Calculations with PBE+D3(BJ) in GPAW supplied the band gaps shown below for 11 crystals of space group P3m1. Structural relaxation had been carried out earlier with PBE. The column of mean atomic mass is fixed by the formula of each crystal and is not a computed result.

```
crystal      mean atomic mass (u)  band gap (eV)
AlB2AsP2                    30.91          0.468
Si5Ge2SnC4                  37.70          0.000
Ga2AsP                      61.34          0.731
Mg2Zn2TeSe3                 67.99          0.705
AlGa2SbAs2                  73.01          0.000
In2AsN                      79.64          0.000
InBSbAs                     80.58          0.000
ZnCdSe2                     83.93          0.632
Mg2Pb2TeSe3                103.44          1.499
MgCd2Te3                   105.32          1.016
HgCdSe2                    117.74          0.000
```

Across the table, the mean atomic mass does not follow the band gap in any evident way. Among the entries, 3 crystals contain magnesium. Their mean band gap is 1.073 eV, while that of the others is 0.229 eV.